### Zinc-doped crystals: change in volume per atom, distance to the site's neighbours and substitution energy

What follows are calculated change in volume per atom, distance to the site's neighbours and substitution energy for 13 zinc-doped crystals. I did the calculations in SevenNet at the SevenNet-0 level.

| crystal | crystal structure | defect | change in volume (%) | mean distance to neighbours (Å) | substitution energy (eV) |
|---|---|---|---|---|---|
| LuInCu2 | Heusler | Zn-doped, cell of 32 atoms | -1.26 | 2.7282 | 0.30 |
| Al2Au | antifluorite | Zn-doped, cell of 48 atoms | -0.15 | 2.6162 | 1.31 |
| Sc6InCd | P-6m2 | Zn-doped, cell of 48 atoms | -0.65 | 3.1512 | 0.78 |
| Ti2AlGa | Pmmm | Zn-doped, cell of 32 atoms | -0.29 | 2.8210 | 0.30 |
| Co2NiSi6 | P-3m1 | Zn-doped, cell of 36 atoms | 0.21 | 2.4280 | 0.41 |
| WSiGe | I4mm | Zn-doped, cell of 27 atoms | 0.03 | 2.6913 | 0.43 |
| LiGa2Ru | Heusler | Zn-doped, cell of 32 atoms | 0.56 | 2.6854 | 0.89 |
| VCu3Se4 | P-43m | Zn-doped, cell of 32 atoms | 0.93 | 2.4872 | -0.49 |
| ScAlO3 | R32 | Zn-doped, cell of 40 atoms | 1.96 | 2.1549 | 4.92 |
| Fe9Co7 | Pm-3m | Zn-doped, cell of 32 atoms | 1.00 | 2.5133 | 0.21 |
| MgO | rock salt | Zn-doped, cell of 32 atoms | 0.44 | 2.1597 | 2.69 |
| AlGa2Sb3 | I-4m2 | Zn-doped, −1% biaxial strain in the (001) plane, cell of 30 atoms | -0.19 | 2.6583 | 0.00 |
| Ga4InSb5 | Cm | Zn-doped, cell of 30 atoms | -0.53 | 2.6775 | 0.03 |

The change in volume per atom ranges from -1.26 % for Zn-doped LuInCu2 up to 1.96 % for Zn-doped ScAlO3. As far as I can see, change in volume per atom tends to drop as distance to the site's neighbours rises in this set. One case that goes against this is Zn-doped LiGa2Ru and Zn-doped Al2Au: Zn-doped LiGa2Ru has the larger distance to the site's neighbours of the two (2.6854 Å against 2.6162 Å), yet its change in volume per atom of 0.56 % is larger than the -0.15 % of Zn-doped Al2Au.

I treated the defects as neutral and took the pure elements as the source and sink of exchanged atoms.